For 10 crystals of space group P3m1, the table gives the density and elastic constant C33. These values come from calculations with PBE, carried out in VASP 6.6.1. As a rule, PBE gives volumes a little larger than measurement, so the densities it gives are a little too low.

```
crystal      density (g/cm³)  C33 (GPa)
LuYO3                    7.8        180
La2LuYO6                 7.1        141
Zn3CdTe4                 5.5         81
Al2Ga3InSb6              4.9         88
Cd2SnSeS2                4.7         29
Ga2InP3                  4.2        147
Al2GaSbAs2               4.2        118
Al2Ga4As3P3              4.0        156
MgMnO2                   3.6        163
Mg2ZnCdS4                3.2         97
```

In this set, the density does not follow the elastic constant C33 in any recognisable way. The 3 crystals that contain cadmium have a mean elastic constant C33 of 69 GPa, the others one of 142 GPa.